This table gives elastic constant C12, elastic constant C11, density and lattice parameter a for 6 crystals with the half-Heusler structure. The values are not measured. They were calculated with EAM, using LAMMPS.

```
crystal	C12 (GPa)	C11 (GPa)	density (g/cm³)	a (Å)
AlCoAg	99	93.22	6.127	5.94
AlCuAg	86	118.94	6.287	5.94
CuAgPt	103	154.24	12.739	5.76
AlCoPt	152	197.53	10.054	5.70
AlCuPt	118	171.05	10.310	5.69
NiCuPt	145	147.54	12.811	5.48
```

As a rule of thumb for this table, the higher the density, the smaller the lattice parameter a. Not every pair of crystals follows it. CuAgPt and AlCoPt do not follow this tendency. CuAgPt has the higher density (12.739 g/cm³ against 10.054 g/cm³), but its lattice parameter a is larger (5.76 Å against 5.70 Å). The density is highest for NiCuPt, at 12.811 g/cm³, and lowest for AlCoAg, at 6.127 g/cm³. Averaged over the 3 crystals that contain silver, the density is 8.384 g/cm³. Averaged over the rest, it is 11.058 g/cm³.